## Table of maximum gap near the Fermi level and pair interaction energy for point defects in crystals that contain oxygen

Here are 6 point defects in crystals that contain oxygen. For each I give the maximum gap near the Fermi level and pair interaction energy as I calculated them at the r2SCAN level with VASP.

| crystal | crystal structure | defect | max. gap near the Fermi level (eV) | pair interaction energy, negative for attraction (eV) |
|---|---|---|---|---|
| BeO | wurtzite | close pair of P dopants, cell of 32 atoms | 3.182 | -4.63 |
| MgO | rock salt | close pair of N dopants, cell of 32 atoms | 3.784 | -0.74 |
| BaO2 | I4/mmm | middle pair of B dopants, cell of 24 atoms | 2.416 | -0.73 |
| BiVO4 | I4_1/a | close pair of Cl dopants, cell of 24 atoms | 1.630 | -0.31 |
| LuYTa2O8 | C2 | far pair of N dopants, cell of 24 atoms | 2.614 | 0.02 |
| CuScO2 | P6_3/mmc | far pair of P dopants, cell of 32 atoms | 1.244 | 0.20 |

I get the highest pair interaction energy for CuScO2 (far pair of P dopants) (0.20 eV) and the lowest pair interaction energy for BeO (close pair of P dopants) (-4.63 eV). I see a general trend: a higher pair interaction energy usually comes with a smaller maximum gap near the Fermi level. An exception I noticed is MgO (close pair of N dopants): its pair interaction energy of -0.74 eV is above the -4.63 eV of BeO (close pair of P dopants), but its maximum gap near the Fermi level, 3.784 eV, is larger than the 3.182 eV I get for BeO (close pair of P dopants).